**Crystals that contain sodium: calculated volume per atom and minimum direct gap**

Calculations with r2SCAN, carried out in GPAW, provide the volume per atom and minimum direct gap of the 10 crystals that contain sodium listed below.

<table>
<tr><th>crystal</th><th>structure</th><th>volume per atom (Å³)</th><th>minimum direct gap (eV)</th></tr>
<tr><td>Na3ScCl4F2</td><td>I4/mmm</td><td>30.0</td><td>4.966</td></tr>
<tr><td>K2NaAsCl6</td><td>Fm-3m</td><td>27.2</td><td>3.567</td></tr>
<tr><td>Na3BiSe4</td><td>I-43m</td><td>26.8</td><td>0.390</td></tr>
<tr><td>Na3PSe4</td><td>I-43m</td><td>24.4</td><td>1.516</td></tr>
<tr><td>NaGaSe2</td><td>I4/mcm</td><td>23.1</td><td>2.185</td></tr>
<tr><td>NaBeSb</td><td>P6_3/mmc</td><td>23.1</td><td>1.942</td></tr>
<tr><td>Na3As</td><td>Fm-3m</td><td>22.2</td><td>0.852</td></tr>
<tr><td>NaCl</td><td>CsCl type</td><td>20.7</td><td>5.458</td></tr>
<tr><td>NaZnAs</td><td>half-Heusler</td><td>20.4</td><td>0.336</td></tr>
<tr><td>NaSbF4</td><td>R-3m</td><td>14.2</td><td>4.063</td></tr>
</table>

The minimum direct gap and the volume per atom of these crystals do not appear to be related in any clear way. For the 3 crystals in the table that contain chlorine, the mean volume per atom amounts to 26.0 Å³. The remaining crystals average 22.0 Å³.